The table lists the volume per atom, formation energy and density of 7 crystals of three elements, all calculated with rev-vdW-DF2 in VASP 6.6.1.

| crystal | structure | volume per atom (Å³) | formation energy (eV/atom) | density (g/cm³) |
|---|---|---|---|---|
| Re2Se4Cl5 | P1 | 26.9 | -0.370 | 4.855 |
| In6Se5S | Cm | 29.3 | -0.501 | 5.262 |
| Pb3TeO6 | Cmcm | 20.6 | -1.118 | 6.812 |
| ReWO6 | Pmma | 12.5 | -1.878 | 7.713 |
| TaMoO4 | P-6m2 | 11.9 | -2.241 | 7.897 |
| HfPdTe4 | P-3m1 | 27.6 | -0.537 | 7.967 |
| HgPbSe2 | Cm | 28.9 | -0.222 | 8.124 |

At the top of the volume per atom range stands In6Se5S with 29.3 Å³. At the bottom stands TaMoO4 with 11.9 Å³. As the volume per atom grows, the formation energy tends to grow with it, though not in every case. In6Se5S and Re2Se4Cl5 go against this tendency. In6Se5S has the larger volume per atom (29.3 Å³ against 26.9 Å³), yet its formation energy, -0.501 eV/atom, is lower than that of Re2Se4Cl5, -0.370 eV/atom.